The table lists the Young's modulus, mean nearest-neighbour distance and Poisson's ratio of 9 crystals that contain phosphorus, as calculated with PBEsol in VASP 6.6.1.

\begin{tabular}{lrrrr}
\hline
crystal & structure & Young's modulus (GPa) & mean nearest-neighbour distance (Å) & Poisson's ratio \\
\hline
CsZn4AsP2 & P4/mmm & 63.67 & 2.583 & 0.242 \\
Zr4P3N & Pm-3m & 216.31 & 2.548 & 0.277 \\
Y4AsPSe3 & P-6m2 & 39.56 & 2.788 & 0.389 \\
GaBSbP & P3m1 & 157.96 & 2.148 & 0.212 \\
LiHgP & half-Heusler & 88.76 & 2.625 & 0.256 \\
In4PN3 & P-43m & 111.05 & 2.233 & 0.331 \\
Ga4SbAs2P & Pmm2 & 103.67 & 2.428 & 0.244 \\
In4As3P & Pmm2 & 70.16 & 2.595 & 0.298 \\
In2AsP & Pmn2\_1 & 73.69 & 2.567 & 0.297 \\
\hline
\end{tabular}

In general, the mean nearest-neighbour distance is smaller where the Young's modulus is higher. An exception is seen for Zr4P3N and In4PN3: Zr4P3N has the higher Young's modulus of the two (216.31 GPa against 111.05 GPa), yet its mean nearest-neighbour distance is larger (2.548 Å against 2.233 Å).

A further exception is given by LiHgP and CsZn4AsP2: the Young's modulus of LiHgP is higher (88.76 GPa against 63.67 GPa), yet its mean nearest-neighbour distance is larger (2.625 Å against 2.583 Å). The highest Young's modulus in the table is found for Zr4P3N (216.31 GPa), the lowest for Y4AsPSe3 (39.56 GPa).